# Formation energy and volume per atom of crystals of space group P4_132

I calculated the formation energy and volume per atom of 18 crystals of space group P4_132 with PBE, using VASP 6.6.1, and collected the results in the following table. Volumes calculated with PBE are usually a little larger than measured values, so the resulting densities are a little too low.

```
crystal	formation energy (eV/atom)	volume per atom (Å³)
Cr3Al2B	-0.082	11.67
V3Re2B	-0.156	12.97
V3Zn2C	-0.259	12.17
Cr3Ga2C	-0.003	11.59
V3Re2C	-0.186	12.76
Cr3Re2B	0.070	12.05
Co2Mo3C	-0.003	12.46
V3Mo2B	0.007	13.28
Fe2W3C	0.036	12.81
V3Al2C	-0.397	12.38
Cr2Mo3B	0.140	13.19
Fe2Mo3C	0.012	12.68
V2W3C	0.015	13.53
Ta3Cr2C	-0.088	14.19
Ta3Mn2C	-0.160	14.29
Mg3Ru2	-0.129	16.79
Fe2Mo3B	0.070	13.04
V3Ga2C	-0.376	12.27
```

I looked for a link between volume per atom and formation energy but found none that was clear in these data. V3Re2B and Fe2Mo3B had almost the same volume per atom (12.97 Å³ and 13.04 Å³), but their formation energy differed clearly, at -0.156 eV/atom and 0.070 eV/atom.